## Computed mean nearest-neighbour distance and effective hole mass across crystals of space group P2_1

This table covers 14 crystals of space group P2_1. Their mean nearest-neighbour distance and effective hole mass come from PBE calculations run in GPAW. Of the quantities shown, the mean atomic mass is the one set by the formula alone.

| crystal | mean nearest-neighbour distance (Å) | mean atomic mass (u) | hole mass (mₑ) |
|---|---|---|---|
| Hf2S3O | 2.30 | 78.19 | 0.5 |
| Ba2Al4AsP3 | 2.60 | 55.04 | 0.6 |
| CoAsP | 2.27 | 54.94 | 0.6 |
| ZnTl2I3Cl | 2.72 | 127.18 | 1.0 |
| NaBiP2Se6 | 2.36 | 76.77 | 1.3 |
| SiGeS4 | 2.17 | 38.16 | 1.6 |
| LiAgGeS3 | 2.31 | 47.27 | 1.7 |
| Cs2GaBSe6 | 2.51 | 82.02 | 1.7 |
| YTaO4 | 2.05 | 55.64 | 1.9 |
| YNbO4 | 2.01 | 40.97 | 2.0 |
| AgBiP2Se6 | 2.32 | 85.26 | 2.4 |
| ZnTl2Br4 | 2.69 | 113.39 | 2.4 |
| SiCO4 | 1.43 | 17.35 | 2.7 |
| SiGeO4 | 1.68 | 27.45 | 2.8 |

At 2.72 Å, the mean nearest-neighbour distance of ZnTl2I3Cl is the largest in the set, and at 1.43 Å, that of SiCO4 is the smallest. In most pairs, the crystal with the larger mean nearest-neighbour distance also has the higher mean atomic mass. Ba2Al4AsP3 and Hf2S3O run against this tendency: Ba2Al4AsP3 has the larger mean nearest-neighbour distance (2.60 Å against 2.30 Å), yet its mean atomic mass is lower, 55.04 u against 78.19 u.